Calculations with WC in GPAW were carried out for 9 point defects in crystals that contain indium. The resulting change in volume per atom and distance to the site's neighbours are summarized in the table.

| crystal | crystal structure | defect | change in volume (%) | mean distance to neighbours (Å) |
|---|---|---|---|---|
| Ga3InN4 | P3m1 | 6.25% O | 0.863 | 2.06 |
| Ga3In3As5P | Pmm2 | Sn-doped, cell of 24 atoms | 1.188 | 2.61 |
| GaInSb2 | P3m1 | 25% Se | -1.831 | 2.64 |
| Ga2InAs2P | P3m1 | 12.5% Se | 1.132 | 2.65 |
| InP | rock salt | 25% Fe | -5.097 | 2.68 |
| In3Pd2 | P-3m1 | 11.1% Pb | 2.267 | 2.82 |
| InAs | R-3m | 25% Sn, +0.8% biaxial strain in the (111) plane | 0.525 | 2.84 |
| LuInAu2 | Heusler | 25% Al | -1.606 | 2.84 |
| InSb | I-4m2 | 25% Pb, +1.5% biaxial strain in the (001) plane | 3.741 | 2.97 |

Within this set, the distance to the site's neighbours cannot be inferred from the change in volume per atom, as no clear trend connects the two.